**Calculated lattice parameter a, minimum optical phonon frequency, band gap and maximum zone-centre phonon frequency without LO shift of crystals of space group P-3m1 that contain sulfur**

Below are 8 crystals of space group P-3m1 that contain sulfur with their lattice parameter a, minimum optical phonon frequency, band gap and maximum zone-centre phonon frequency without LO shift. The values come from PBE calculations in CP2K 2026.2.

| crystal | a (Å) | min. optical phonon at Γ (cm⁻¹) | band gap (eV) | max. phonon at Γ, no LO shift (cm⁻¹) |
|---|---|---|---|---|
| Hg2PbSe2S | 4.1646 | −66.42 | 0.000 | 168.2 |
| Pb3Se2S | 4.3517 | 39.99 | 0.300 | 194.1 |
| Zn2PbSe2S | 3.9157 | −117.81 | 0.000 | 211.3 |
| ZnSn2S3 | 3.9782 | −152.69 | 0.000 | 240.4 |
| MnCdS2 | 3.7746 | 66.40 | 0.499 | 259.5 |
| Hf2As2S | 3.7522 | 40.31 | 0.297 | 263.4 |
| LiSbS2 | 3.8735 | 64.12 | 1.003 | 318.1 |
| Hf2SN2 | 3.5787 | 119.21 | 0.914 | 599.8 |

The mean band gap is 0.100 eV over the 3 crystals that contain lead and 0.543 eV over the remainder. Crystals with a larger band gap mostly have a higher minimum optical phonon frequency as well. Compare Pb3Se2S with Hf2As2S: the band gap is 0.300 eV and 0.297 eV respectively, so Pb3Se2S has the larger band gap, yet its minimum optical phonon frequency is lower (39.99 cm⁻¹ against 40.31 cm⁻¹). Where a phonon frequency is listed as negative, the frequency is in fact imaginary. It follows that the structure cannot be stable in this form.